Computed transverse speed of sound, linear thermal expansion coefficient at 300 K, Grüneisen parameter and Poisson's ratio for crystals that contain selenium

The transverse speed of sound, linear thermal expansion coefficient at 300 K, Grüneisen parameter and Poisson's ratio of 11 crystals that contain selenium were computed at the PBEsol level with VASP 6.6.1. The table below gives the results.

| crystal | structure | transverse speed of sound (km/s) | linear thermal expansion at 300 K (×10⁻⁶/K) | Grüneisen parameter at 300 K | Poisson's ratio |
|---|---|---|---|---|---|
| Tl2Bi2TeSe3 | Cm | 1.6 | 20.02 | 1.7 | 0.2668 |
| NiSe | NiAs type | 2.0 | 14.16 | 2.1 | 0.3957 |
| K4SeS | P4/mmm | 2.1 | 27.34 | 1.3 | 0.2856 |
| CuSe2 | Pnnm | 2.1 | 13.34 | 1.5 | 0.3392 |
| Zn4TeSe3 | P-43m | 2.2 | 7.63 | 0.8 | 0.3035 |
| La2SeS | P4/mmm | 2.5 | 10.44 | 1.7 | 0.2956 |
| Mg3PbSe4 | Pm-3m | 2.6 | 21.42 | 2.2 | 0.2487 |
| K4Li4SeS3 | I4mm | 2.8 | 27.20 | 1.4 | 0.2400 |
| CoSe2 | Pnnm | 2.9 | 9.12 | 1.5 | 0.2906 |
| MgSe | rock salt | 3.2 | 16.77 | 1.7 | 0.2228 |
| FeSe2 | Pnnm | 3.7 | 8.51 | 1.5 | 0.2033 |

FeSe2 had the highest transverse speed of sound, at 3.7 km/s, and Tl2Bi2TeSe3 the lowest, at 1.6 km/s. Where the transverse speed of sound was higher, the Poisson's ratio was usually lower. Zn4TeSe3 and Tl2Bi2TeSe3 went against this tendency. Zn4TeSe3 had the higher transverse speed of sound (2.2 km/s against 1.6 km/s), yet its Poisson's ratio (0.3035) was higher than that of Tl2Bi2TeSe3 (0.2668).